Using VASP 6.6.1, the electron affinity, minimum direct gap and ionisation energy of 7 sheets that contain tellurium were calculated with HSE06. The results are set out in the table below. All structures had first been relaxed with rev-vdW-DF2, and the calculations were then done on them.

```
crystal            form  electron affinity (eV)  minimum direct gap (eV)  ionisation energy (eV)
GeBi2Te4       2 layers                   4.175                      1.0                    5.17
MoTe2          3 layers                   3.814                      1.5                    5.14
Sb4Te3Se3      2 layers                   4.556                      0.6                    5.12
FeTe2C2N2  single layer                   2.717                      3.0                    5.04
WMoTe4         2 layers                   3.617                      1.5                    5.04
WTe2           2 layers                   3.512                      1.5                    4.97
Sn2TeSe    single layer                   3.478                      0.7                    4.16
```

No crystal in the table exceeds GeBi2Te4 in ionisation energy, which reaches 5.17 eV there, and none falls below Sn2TeSe, at 4.16 eV. As a rule, though not always, the crystals whose electron affinity is larger are also those whose ionisation energy is higher. An exception is WTe2: its electron affinity is larger than that of FeTe2C2N2 (3.512 eV against 2.717 eV), yet its ionisation energy is lower (4.97 eV against 5.04 eV).